### Table of band gap, density, mean nearest-neighbour distance and density of states near the Fermi level for crystals that contain chlorine

For 6 crystals that contain chlorine, the band gap, density, mean nearest-neighbour distance and density of states near the Fermi level below were calculated with PBE in CP2K.

\begin{tabular}{lrrrr}
\hline
crystal & band gap (eV) & density (g/cm³) & mean nearest-neighbour distance (Å) & DOS within 0.2 eV of the Fermi level (states/eV per atom) \\
\hline
Sr2Zr2Bi3Cl3 (Amm2) & 0.00 & 5.413 & 2.883 & 0.29 \\
TiNbCl6 (Fm-3m) & 0.00 & 2.590 & 2.409 & 0.68 \\
CsCoCl3 (P6\_3/mmc) & 0.00 & 3.477 & 2.700 & 0.70 \\
CsInCl3 (P6\_3/mmc) & 0.00 & 3.379 & 3.003 & 0.83 \\
Cs2TaCl6 (Fm-3m) & 0.00 & 3.583 & 2.724 & 1.01 \\
KGeAsCl2 (P-6m2) & 0.00 & 2.821 & 2.697 & 1.17 \\
\hline
\end{tabular}

The mean nearest-neighbour distance ranges from 2.409 Å for TiNbCl6 to 3.003 Å for CsInCl3. Where the density is higher, the mean nearest-neighbour distance is mostly larger as well. Cs2TaCl6 runs against this: its density is higher than that of CsInCl3 (3.583 g/cm³ against 3.379 g/cm³), but its mean nearest-neighbour distance is smaller (2.724 Å against 3.003 Å).